Crystals that contain yttrium: Poisson's ratio, mean nearest-neighbour distance, elastic constant C33 and effective electron mass

This table shows the Poisson's ratio, mean nearest-neighbour distance, elastic constant C33 and effective electron mass of 16 crystals that contain yttrium. None of the values is measured: all were calculated in the unnamed plane-wave code with r2SCAN.

| crystal | structure | Poisson's ratio | mean nearest-neighbour distance (Å) | C33 (GPa) | electron mass (mₑ) |
|---|---|---|---|---|---|
| Y2InN3 | P-3m1 | 0.2613 | 2.3978 | 324 | 0.4 |
| YIn2N3 | P-3m1 | 0.2686 | 2.3643 | 331 | 0.2 |
| La4Y2O9 | R3 | 0.3657 | 2.3443 | 144 | 1.1 |
| Y3Sc2InN6 | P3m1 | 0.2312 | 2.3432 | 366 | 0.4 |
| YSc2InN4 | I4/mmm | 0.2300 | 2.3098 | 339 | 0.4 |
| YAlN2 | P4/mmm | 0.1974 | 2.2829 | 364 | 0.1 |
| Y2O3 | P-3m1 | 0.3467 | 2.2702 | 183 | 0.8 |
| YTlO3 | R32 | 0.3605 | 2.2249 | 166 | 0.3 |
| YInO3 | R32 | 0.3256 | 2.1820 | 203 | 0.3 |
| YAlN2 | P-6m2 | 0.3497 | 2.1586 | 293 | 0.2 |
| YGaO3 | R32 | 0.3317 | 2.0619 | 227 | 0.4 |
| Y3AlO6 | R3 | 0.2966 | 2.0339 | 183 | 0.6 |
| LaYAl2O6 | P4/mmm | 0.2238 | 2.0192 | 380 | 0.5 |
| YAlO3 | R32 | 0.3108 | 2.0073 | 240 | 0.6 |
| Y2AlGaO6 | R3 | 0.2556 | 1.9657 | 145 | 2.6 |
| YAlGaInO6 | R3 | 0.2759 | 1.9652 | 213 | 0.4 |

If we compare the Poisson's ratio with the elastic constant C33, we see a general tendency for a higher Poisson's ratio to come with a lower elastic constant C33. An exception is YAlN2 (P-6m2). Its Poisson's ratio (0.3497) is higher than that of Y2AlGaO6 (0.2556), while its elastic constant C33 (293 GPa) is higher than that of Y2AlGaO6 (145 GPa).